## Calculated band gap and lattice parameter c of crystals of space group Pnnm that contain selenium

Calculated band gap and lattice parameter c are given for 7 crystals of space group Pnnm that contain selenium, using r2SCAN as implemented in VASP 6.6.1. The formula alone determines the mean atomic mass listed in the table.

```
crystal	band gap (eV)	mean atomic mass (u)	c (Å)
LaAuSe2	1.89	123.5	4.61
PtSe2	0.00	117.7	3.86
OsSe2	0.52	116.1	3.81
InSe	1.24	96.9	4.14
PdSe2	0.00	88.1	3.95
NiSe2	0.00	72.2	3.65
FeSe2	0.76	71.3	3.58
```

Crystals with a larger lattice parameter c tend to have a higher mean atomic mass as well. An exception is InSe, whose lattice parameter c of 4.14 Å exceeds that of PtSe2 (3.86 Å), yet whose mean atomic mass (96.9 u) is lower than that of PtSe2 (117.7 u). An additional deviation involves PdSe2 and OsSe2. Despite a larger lattice parameter c of 3.95 Å against 3.81 Å for OsSe2, PdSe2 has a mean atomic mass of 88.1 u, which is lower than the value of 116.1 u for OsSe2. Lattice parameter c is not monotonic along NiSe2 3.65 Å, PdSe2 3.95 Å, PtSe2 3.86 Å, where a single element moves down its group.